# Mean nearest-neighbour distance and Young's modulus for crystals that contain zinc

Calculations with Stillinger-Weber in LAMMPS provided the mean nearest-neighbour distance and Young's modulus for the 10 crystals that contain zinc in the following table.

```
crystal              mean nearest-neighbour distance (Å)  Young's modulus (GPa)
ZnCd6Te6S (Cm)                                      2.69                  56.61
ZnHg7Te5Se3 (R3m)                                   2.68                  43.86
ZnCd2Te2Se (Imm2)                                   2.65                  60.93
ZnCd3Te2Se2 (Amm2)                                  2.61                  65.16
Zn3CdTeSe3 (R3m)                                    2.52                  79.50
Zn2Cd2Hg2Se3S3 (Pc)                                 2.47                  76.26
Zn7Te2Se2S3 (Imm2)                                  2.43                  90.00
Zn2Cd2SeS3 (Pm)                                     2.42                  88.75
Zn2CdHgS4 (Cm)                                      2.39                  87.57
Zn6Cd2SeS7 (Cm)                                     2.37                  87.58
```

The Young's modulus ranges from 43.86 GPa for ZnHg7Te5Se3 to 90.00 GPa for Zn7Te2Se2S3. There is a tendency for the mean nearest-neighbour distance to be smaller where the Young's modulus is higher. For Zn7Te2Se2S3 and Zn2CdHgS4, the tendency is reversed. Although Zn7Te2Se2S3 has the higher Young's modulus (90.00 GPa against 87.57 GPa), its mean nearest-neighbour distance of 2.43 Å is larger than that of Zn2CdHgS4, 2.39 Å.

Calculations of this kind do not show whether all of these crystals can be made. Some of them exist only on paper.